### Calculated change in volume per atom, density of states near the Fermi level and distance to the site's neighbours for point defects in crystals that contain carbon

The table below lists change in volume per atom, density of states near the Fermi level and distance to the site's neighbours for 9 point defects in crystals that contain carbon, calculated with LDA in the unnamed code.

| crystal | crystal structure | defect | change in volume (%) | DOS within 0.4 eV of the Fermi level (states/eV per atom) | mean distance to neighbours (Å) |
|---|---|---|---|---|---|
| VC | rock salt | 25% Ti | 3.0 | 0.47 | 2.0642 |
| WMo2C3 | P-6m2 | Cr-doped, cell of 24 atoms | -1.6 | 0.22 | 2.1251 |
| Ti6C5N | C2/m | O-doped, cell of 36 atoms | -0.2 | 0.24 | 2.1612 |
| TaC | rock salt | Sc-doped, cell of 54 atoms | 0.2 | 0.30 | 2.2329 |
| TaNb2C3 | Immm | Pb-doped, +2% biaxial strain in the (001) plane, cell of 30 atoms | 1.2 | 0.31 | 2.3399 |
| ZrHfC | Pmn2_1 | Y-doped, cell of 24 atoms | 1.6 | 0.69 | 2.3819 |
| TiTa3C3 | R3m | 16.7% P | 5.3 | 0.40 | 2.4744 |
| SrCaAs4C2 | Pmmm | Na-doped, cell of 32 atoms | -2.0 | 0.22 | 2.5661 |
| Nb4P3C | P3m1 | 5.56% S | 0.1 | 0.45 | 2.5717 |

Of all entries, TiTa3C3 with 16.7% P has the largest change in volume per atom (5.3 %) and Na-doped SrCaAs4C2 the smallest (-2.0 %). In general, the change in volume per atom is larger where the density of states near the Fermi level is higher.

Y-doped ZrHfC and TiTa3C3 with 16.7% P do not follow the tendency. The density of states near the Fermi level is 0.69 states/eV per atom for Y-doped ZrHfC and 0.40 states/eV per atom for TiTa3C3 with 16.7% P, so higher for Y-doped ZrHfC, while the change in volume per atom of Y-doped ZrHfC (1.6 %) is smaller than that of TiTa3C3 with 16.7% P (5.3 %). The mean change in volume per atom is 2.2 % among the 3 crystals that contain tantalum and 0.1 % among the remainder.